Point defects in crystals that contain silicon: maximum atomic spin moment and maximum gap near the Fermi level

Below are 17 point defects in crystals that contain silicon with their maximum atomic spin moment and maximum gap near the Fermi level. The values come from PBEsol calculations in Quantum ESPRESSO. Before these calculations, the structures were relaxed with PBE.

| crystal | crystal structure | defect | max. spin moment of an atom (μB) | max. gap near the Fermi level (eV) |
|---|---|---|---|---|
| Si2N2O | Cmc2_1 | Se-doped, cell of 30 atoms | 0.10 | 2.6 |
| ScTaSi2O8 | I-4m2 | 25% Al | 0.13 | 3.3 |
| Sc2Si2O7 | C2/m | Sb-doped, cell of 33 atoms | 0.17 | 2.0 |
| Si2GeO6 | C2 | 25% Al | 0.20 | 3.9 |
| Y2Si2O7 | C2/m | 25% Ga | 0.20 | 4.5 |
| SiO2 | I-42d | Cu interstitial, +1% biaxial strain in the (001) plane, cell of 25 atoms | 0.26 | 1.3 |
| MgSiN2 | P3m1 | C-doped, cell of 36 atoms | 0.32 | 0.4 |
| Si3N4 | P31c | C-doped, cell of 28 atoms | 0.38 | 3.1 |
| Si5GeN8 | Pm | C-doped, cell of 28 atoms | 0.38 | 2.1 |
| HfSiC2 | R3m | Hf vacancy, cell of 27 atoms | 0.40 | 0.3 |
| SnSiO4 | I4_1/amd | Sn vacancy, cell of 35 atoms | 0.43 | 1.3 |
| Si2GeN4 | Cc | Ge vacancy, cell of 27 atoms | 0.46 | 2.4 |
| Mg2SiGeO6 | Cm | Mg vacancy (6-fold site), cell of 29 atoms | 0.46 | 2.9 |
| HfSiO4 | I4_1/amd | 25% Nb | 0.53 | 3.2 |
| SiGeO4 | C222_1 | 12.5% N | 0.54 | 2.6 |
| Si3Ge3N8 | Pm | Si vacancy (site 1 of 3), cell of 27 atoms | 0.59 | 2.1 |
| Ge2SiN4 | Pm | Ge vacancy (site 1 of 4), cell of 41 atoms | 0.65 | 2.1 |

Y2Si2O7 with 25% Ga has the largest maximum gap near the Fermi level in the table (4.5 eV) and the Hf vacancy in HfSiC2 the smallest (0.3 eV). No clear link between the maximum gap near the Fermi level and the maximum atomic spin moment can be seen here.